The following table gives the density of states near the Fermi level and Fermi velocity of 8 crystals of space group Pmm2. The values are results of PBEsol calculations carried out in FLEUR MaX-R8.1. The crystal structures had been relaxed beforehand with r2SCAN. Only the mean atomic mass is not a computed value. It is given by the formula of each crystal.

| crystal | mean atomic mass (u) | DOS within 0.2 eV of the Fermi level (states/eV per atom) | mean Fermi velocity (×10⁵ m/s) |
|---|---|---|---|
| CuPtMo2 | 112.63 | 0.6 | 3.722 |
| AgPtMo2 | 123.71 | 0.6 | 3.814 |
| TiVGe2 | 61.02 | 0.7 | 3.921 |
| TaWAs2 | 128.66 | 0.4 | 4.203 |
| NbPt2Mo | 144.75 | 0.5 | 4.982 |
| TaPt2Mo | 166.77 | 0.5 | 5.025 |
| NiIrSi2 | 76.77 | 0.3 | 5.401 |
| TiWGe2 | 94.24 | 0.4 | 5.659 |

- Of the crystals in the table, TiWGe2 has the highest Fermi velocity, at 5.659 ×10⁵ m/s, and CuPtMo2 the lowest, at 3.722 ×10⁵ m/s.
- The Fermi velocity and the density of states near the Fermi level broadly run against each other: crystals whose Fermi velocity is higher mostly have a lower density of states near the Fermi level.
- TaPt2Mo and TaWAs2 do not fit the pattern. With 5.025 ×10⁵ m/s, TaPt2Mo has a higher Fermi velocity than TaWAs2 with 4.203 ×10⁵ m/s, yet the density of states near the Fermi level of TaPt2Mo (0.5 states/eV per atom) is higher than that of TaWAs2 (0.4 states/eV per atom).